Films that contain silicon: computed surface energy and work function

Listed are 9 films that contain silicon with their surface energy and work function, all calculated with r2SCAN as implemented in GPAW 26.7.0.

```
crystal          crystal structure    film  surface energy (J/m²)  work function (eV)
CrSi2(0001)                 P6_222  12.6 Å                    2.0                4.14
ZrTiPt2Si2(100)             Pmn2_1   7.7 Å                    2.4                4.48
HfPdSi(001)                   Pnma  15.0 Å                    2.5                3.80
CeCu2Si2(100)               I4/mmm   6.0 Å                    1.8                4.00
NiRuSiGe(010)               Pmn2_1  11.0 Å                    2.4                4.55
TiNiSi4(101)                P4/mmm  12.6 Å                    1.5                5.04
TiMoSi2(100)                Pmn2_1   7.9 Å                    2.0                4.33
WMo2Si6(001)                  C222   6.6 Å                    2.1                4.23
HfPtSi(010)                   Pnma   7.8 Å                    2.4                4.59
```

The surface energy of HfPdSi(001), 2.5 J/m², is the highest surface energy listed, while that of TiNiSi4(101), 1.5 J/m², is the lowest surface energy. Sorting by surface energy does not bring the work functions into any clear order.